This table gives calculated effective electron mass, band gap and effective hole mass of 9 crystals of space group P3m1 that contain nitrogen. The calculations were done with WC in FLEUR. The calculations start from structures that had already been relaxed with PBEsol. The mean atomic mass needs no calculation, since it follows from each formula.

| crystal | electron mass (mₑ) | band gap (eV) | hole mass (mₑ) | mean atomic mass (u) |
|---|---|---|---|---|
| AlBN2 | 0.49 | 4.1 | 0.83 | 16 |
| ScAl3N4 | 0.93 | 3.0 | 1.32 | 23 |
| GaBPN | 0.23 | 0.4 | 0.40 | 31 |
| YAl2GaN4 | 0.23 | 1.8 | 0.85 | 34 |
| YAlN2 | 0.25 | 1.8 | 1.88 | 36 |
| InBN2 | 0.17 | 0.8 | 0.37 | 38 |
| YScN2 | 0.68 | 1.2 | 0.44 | 40 |
| ScGaInN3 | 0.37 | 1.5 | 0.67 | 45 |
| YAlInN3 | 0.43 | 1.5 | 0.72 | 45 |

- YAlN2 has the largest effective hole mass in the table (1.88 mₑ), and InBN2 has the smallest effective hole mass (0.37 mₑ).
- In general, the effective hole mass increases with the band gap, though not in every case.
- Compare AlBN2 and YAlN2. With 4.1 eV, the band gap of AlBN2 is larger than the 1.8 eV of YAlN2, yet its effective hole mass, 0.83 mₑ, is smaller than 1.88 mₑ.
- Crystals that contain aluminium, 5 in number, average 1.12 mₑ in effective hole mass, compared with 0.47 mₑ for the rest.